# A table of distance to the site's neighbours and change in volume per atom for gallium-doped crystals

Each row of the table below is one of 13 gallium-doped crystals. The columns give the distance to the site's neighbours and change in volume per atom, which we calculated with PET-OMat-S in UPET 0.3.1.

```json
[
  {"crystal": "HfIrSi2", "crystal structure": "Pmn2_1", "defect": "Ga-doped, cell of 32 atoms", "mean distance to neighbours (Å)": 2.6926, "change in volume (%)": 0.44},
  {"crystal": "Li2VAlO4", "crystal structure": "P2/m", "defect": "Ga-doped, cell of 32 atoms", "mean distance to neighbours (Å)": 2.0307, "change in volume (%)": 1.27},
  {"crystal": "GeSiC2", "crystal structure": "P-4m2", "defect": "Ga-doped, cell of 32 atoms", "mean distance to neighbours (Å)": 2.0285, "change in volume (%)": 0.50},
  {"crystal": "SnO2", "crystal structure": "P4_2/mnm", "defect": "Ga-doped, cell of 24 atoms", "mean distance to neighbours (Å)": 2.0355, "change in volume (%)": -1.50},
  {"crystal": "SiGe2Sn", "crystal structure": "P3m1", "defect": "Ga-doped, cell of 32 atoms", "mean distance to neighbours (Å)": 2.4854, "change in volume (%)": 0.39},
  {"crystal": "SiO2", "crystal structure": "P4_12_12", "defect": "Ga-doped, cell of 24 atoms", "mean distance to neighbours (Å)": 1.8350, "change in volume (%)": 3.69},
  {"crystal": "ZnTe", "crystal structure": "wurtzite", "defect": "Ga-doped, cell of 36 atoms", "mean distance to neighbours (Å)": 2.7062, "change in volume (%)": 0.51},
  {"crystal": "NiSiAs", "crystal structure": "half-Heusler", "defect": "Ga-doped, cell of 24 atoms", "mean distance to neighbours (Å)": 2.5251, "change in volume (%)": 0.41},
  {"crystal": "FeCo2Si", "crystal structure": "Heusler", "defect": "Ga-doped, cell of 32 atoms", "mean distance to neighbours (Å)": 2.4928, "change in volume (%)": 0.78},
  {"crystal": "W3MoSi8", "crystal structure": "Cmmm", "defect": "Ga-doped, cell of 36 atoms", "mean distance to neighbours (Å)": 2.6567, "change in volume (%)": 0.49},
  {"crystal": "Ge", "crystal structure": "P6_3/mmc", "defect": "Ga-doped, cell of 36 atoms", "mean distance to neighbours (Å)": 2.4722, "change in volume (%)": -0.09},
  {"crystal": "MgZnO2", "crystal structure": "R-3m", "defect": "Ga-doped, cell of 32 atoms", "mean distance to neighbours (Å)": 2.1021, "change in volume (%)": 1.53},
  {"crystal": "CdSO4", "crystal structure": "Pmn2_1", "defect": "Ga-doped, cell of 24 atoms", "mean distance to neighbours (Å)": 2.2892, "change in volume (%)": -0.95}
]
```

The largest change in volume per atom in the table belonged to Ga-doped SiO2, with 3.69 %, and the smallest to Ga-doped SnO2, with -1.50 %. In this set of crystals, the distance to the site's neighbours told us little about the change in volume per atom. We saw no clear pattern between them.